Values of density, volume per atom and formation energy were calculated for 8 crystals that contain sodium using PET-OMAD-S in UPET and are tabulated here. No calculation is needed for the mean atomic mass, which is fixed by the formula.

```
crystal                density (g/cm³)  volume per atom (Å³)  formation energy (eV/atom)  mean atomic mass (u)
Na6GeTe (Pmmm)                     1.9                  37.4                       −0.24                    42
NaSrSb (half-Heusler)              3.6                  36.0                       −0.78                    77
NaAg2SbTe4 (I-42m)                 5.3                  34.3                       −0.10                   109
CsK3Na4Se4 (P-43m)                 2.7                  33.4                       −0.99                    55
NaLiTeSe (P3m1)                    4.0                  24.8                       −0.72                    59
NaCd (Pmmn)                        4.7                  23.9                        0.00                    68
Na2Sb2SeS3 (Imm2)                  4.3                  22.4                       −0.65                    58
KNaGe7 (P3m1)                      5.0                  21.2                        0.01                    63
```

The formation energy ranges from −0.99 eV/atom for CsK3Na4Se4 to 0.01 eV/atom for KNaGe7. Crystals with a higher density tend to have a higher formation energy as well, though not without exception. NaSrSb is an exception to this: its density is higher than that of Na6GeTe (3.6 g/cm³ against 1.9 g/cm³), yet its formation energy is lower (−0.78 eV/atom against −0.24 eV/atom). Splitting the table, the 3 crystals that contain selenium give a mean formation energy of −0.79 eV/atom and the others a mean of −0.22 eV/atom.